**The formation energy, mean nearest-neighbour distance and band gap of crystals that contain tin**

The table below lists the formation energy, mean nearest-neighbour distance and band gap of 18 crystals that contain tin. I calculated all values with r2SCAN in VASP.

| crystal | formation energy (eV/atom) | mean nearest-neighbour distance (Å) | band gap (eV) |
|---|---|---|---|
| Sr3Ti2SnO9 (P4/mmm) | -3.1509 | 2.1251 | 2.256 |
| Hf2TiSnPb4O12 (I4mm) | -2.4758 | 2.0832 | 2.884 |
| ZrTiSn2O6 (P4/mmm) | -2.4446 | 2.1500 | 1.936 |
| ZnSi2SnO6 (C2/c) | -2.3782 | 1.7066 | 3.599 |
| CaMoSnO6 (P312) | -2.3301 | 1.9941 | 2.378 |
| Li8GeSnO8 (Amm2) | -2.1307 | 1.8810 | 3.938 |
| SnO2 (C222_1) | -1.4107 | 1.9312 | 2.776 |
| MgSnS2 (Pmm2) | -0.9590 | 2.6465 | 0.204 |
| Sn2SeS (P4/nmm) | -0.4067 | 2.6594 | 0.809 |
| CdHgSn2Se2 (Pmma) | -0.2349 | 2.8436 | 0.000 |
| In2CuAu4Sn (Pmm2) | -0.0897 | 2.7636 | 0.000 |
| Ni3Cu3Sn2 (Pm) | -0.0517 | 2.5864 | 0.000 |
| WSnTe4 (P2/m) | -0.0092 | 2.7682 | 0.000 |
| Cu2AuSn (Heusler) | 0.0546 | 2.7338 | 0.000 |
| Si11Sn (Cm) | 0.1533 | 2.3571 | 0.256 |
| Si6Ge3Sn7 (Pm) | 0.1763 | 2.5276 | 0.000 |
| Si2SnC (Fmm2) | 0.3913 | 1.9940 | 0.000 |
| Si3SnPbC3 (Pm) | 0.4234 | 2.0066 | 0.000 |

A higher formation energy usually goes with a smaller band gap here. Li8GeSnO8 and Sr3Ti2SnO9 go against this: with -2.1307 eV/atom against -3.1509 eV/atom, Li8GeSnO8 has the higher formation energy, while its band gap (3.938 eV) is larger than that of Sr3Ti2SnO9 (2.256 eV). If I take the 7 crystals that contain oxygen, their band gaps average 2.824 eV. For the rest of the table the average is 0.115 eV.